Calculated band gap and density for crystals of space group R-3

This table holds the band gap and density of 6 crystals of space group R-3, calculated with r2SCAN in the unnamed plane-wave code.

| crystal | band gap (eV) | density (g/cm³) |
|---|---|---|
| CrSiTe3 | 0.68 | 5.2 |
| Se | 1.73 | 4.4 |
| RbBiF6 | 3.87 | 5.1 |
| CrF6 | 2.15 | 3.0 |
| AgReF6 | 0.00 | 6.5 |
| OsBF6 | 0.00 | 6.8 |

On the whole, the band gap is smaller where the density is higher. RbBiF6 and Se go against this. RbBiF6 has the higher density of the two, 5.1 g/cm³ compared with 4.4 g/cm³, but its band gap, 3.87 eV, is larger than the 1.73 eV of Se. I get the highest density for OsBF6, at 6.8 g/cm³, and the lowest density for CrF6, at 3.0 g/cm³.